### Table of minimum direct gap and Poisson's ratio for crystals that contain lithium

I calculated the minimum direct gap and Poisson's ratio of 8 crystals that contain lithium with PBE, using VASP 6.6.1, and the table lists the results.

```
crystal,minimum direct gap (eV),Poisson's ratio
Li3Bi (Fm-3m),0.964,0.200
LiI (rock salt),4.265,0.242
Na3Li2Cl5 (C2/m),5.299,0.256
Li2MgPbP2O8 (P-3),4.875,0.267
Sr3LiNbO6 (R-3c),3.391,0.283
Li3As (P6/mmm),1.218,0.291
LiPdClO6 (P312),1.486,0.332
NaLiS (half-Heusler),3.092,0.339
```

Of the crystals listed, NaLiS has the highest Poisson's ratio, 0.339, and Li3Bi the lowest, 0.200. The Poisson's ratio does not follow the minimum direct gap in any clear way here.

Calculations of this kind do not show whether all of these crystals can be made, and some of them exist only on paper.